# Crystals that contain cadmium: band gap and effective electron mass

For 13 crystals that contain cadmium, band gap and effective electron mass were computed at the LDA level using FLEUR and are summarized in the table. All structures had been relaxed with PBE+D3(BJ) prior to these calculations. Mean atomic masses are derived from the formulae and do not result from the calculations.

| crystal | structure | band gap (eV) | electron mass (mₑ) | mean atomic mass (u) |
|---|---|---|---|---|
| CdHgI4 | P-4m2 | 1.242 | 0.20 | 137 |
| Cd2I3Cl | R-3m | 1.688 | 0.43 | 107 |
| CdPbI4 | R-3m | 1.735 | 0.40 | 138 |
| CdPbI4 | P3m1 | 1.756 | 0.49 | 138 |
| CdHgCl4 | C2/m | 2.074 | 0.37 | 76 |
| CaCdI4 | C2/m | 2.137 | 0.57 | 110 |
| CdBr2 | R-3m | 2.415 | 0.24 | 91 |
| CaCdBr4 | C2/m | 2.766 | 0.33 | 79 |
| CdCl2 | R-3m | 3.117 | 0.35 | 61 |
| ZnCdCl4 | C2/m | 3.313 | 0.34 | 53 |
| ZnCdCl4 | P2/m | 3.350 | 0.34 | 53 |
| CaCdCl4 | C2/m | 3.465 | 0.44 | 49 |
| MgCdCl4 | C2/m | 3.598 | 0.41 | 46 |

Crystals with a higher mean atomic mass tend to have a smaller band gap. Compared with Cd2I3Cl, CdPbI4 (P3m1) has a higher mean atomic mass (138 u against 107 u), while its band gap is larger (1.756 eV against 1.688 eV).

A further deviation occurs for CdBr2 and CdHgCl4. With mean atomic mass values of 91 u and 76 u, CdBr2 has the higher mean atomic mass, yet its band gap (2.415 eV) is larger than that of CdHgCl4 (2.074 eV). The largest band gap is found for MgCdCl4, the smallest band gap for CdHgI4.